We consider 8 films that contain vanadium. Their work function and net spin moment per atom were calculated at the PBEsol level with SIESTA 5.4.2 and are listed in the table.

| crystal | crystal structure | film | work function (eV) | net moment per atom (μB) |
|---|---|---|---|---|
| NbVSe4(001) | P2_1/c | 8.6 Å | 4.94 | 0.0 |
| VMo2Si5Ge(010) | Cm | 6.8 Å | 4.11 | 0.1 |
| TiVO4(100) | P-42_1m | 4.6 Å | 5.12 | 0.2 |
| ZrVSe4(010) | Pc | 19.0 Å | 5.10 | 0.2 |
| V3CuRu2(110) | – | 13 Å, Cu at the surface | 4.17 | 0.3 |
| Nb3V2N5(11-20) | – | 7 Å, V at the surface | 3.91 | 0.3 |
| Ta5V3Pd(100) | – | 10 Å, V at the surface | 3.05 | 0.5 |
| V2O3(0001) | R-3c | 4.7 Å | 2.75 | 0.8 |

Of all entries, TiVO4(100) shows the largest work function and V2O3(0001) the smallest, at 5.12 eV and 2.75 eV respectively. A larger work function is mostly accompanied by a smaller net spin moment per atom in this set, though not in every case. An example that departs from the trend is TiVO4(100). Its work function of 5.12 eV lies above the 4.94 eV of NbVSe4(001), yet its net spin moment per atom is larger: 0.2 μB against 0.0 μB.